Calculated elastic constant C11, volume per atom and Debye temperature of crystals of space group R3m

The elastic constant C11, volume per atom and Debye temperature of 15 crystals of space group R3m were calculated with MACE-MPA-0 in MACE 0.3.16, and the results are collected in the following table.

| crystal | C11 (GPa) | volume per atom (Å³) | elastic Debye temperature (K) |
|---|---|---|---|
| GeSnTeS | 66.64 | 27.429 | 183 |
| Ge4Te3Se | 70.35 | 27.331 | 177 |
| Zn5Te4S | 77.47 | 27.970 | 219 |
| Li4ZnAg2Sn | 84.74 | 16.950 | 257 |
| GaInAs2 | 89.17 | 26.828 | 234 |
| Zn4HgSe2S3 | 92.53 | 22.780 | 250 |
| Al2SbAs | 101.95 | 26.351 | 296 |
| Al4In3As3P4 | 128.29 | 24.152 | 328 |
| Al4SbAsP2 | 132.34 | 23.203 | 377 |
| SrCaRh3O8 | 175.38 | 13.701 | 351 |
| Mg2Cu3O5 | 177.26 | 11.938 | 330 |
| TaCoSi2Ge2 | 181.21 | 15.524 | 356 |
| BaTiO3 | 230.56 | 13.483 | 408 |
| NiCu2Pt | 308.23 | 12.929 | 339 |
| Co2NiCu | 326.35 | 11.208 | 464 |

The volume per atom is largest for Zn5Te4S, at 27.970 Å³, and smallest for Co2NiCu, at 11.208 Å³. The elastic constant C11 and the volume per atom tend to move in opposite directions: where the elastic constant C11 is higher, the volume per atom is usually smaller. Al2SbAs and Li4ZnAg2Sn go against this tendency. Al2SbAs has the higher elastic constant C11 (101.95 GPa against 84.74 GPa), yet its volume per atom is larger: 26.351 Å³ against 16.950 Å³. The same kind of reversal occurs for Al4In3As3P4 relative to Zn4HgSe2S3. Here Al4In3As3P4 is the crystal with the higher elastic constant C11, 128.29 GPa as opposed to 92.53 GPa, while its volume per atom turns out to be larger than that of Zn4HgSe2S3 (24.152 Å³ against 22.780 Å³). The 3 crystals that contain copper have a mean volume per atom of 12.025 Å³, while the others average 22.142 Å³.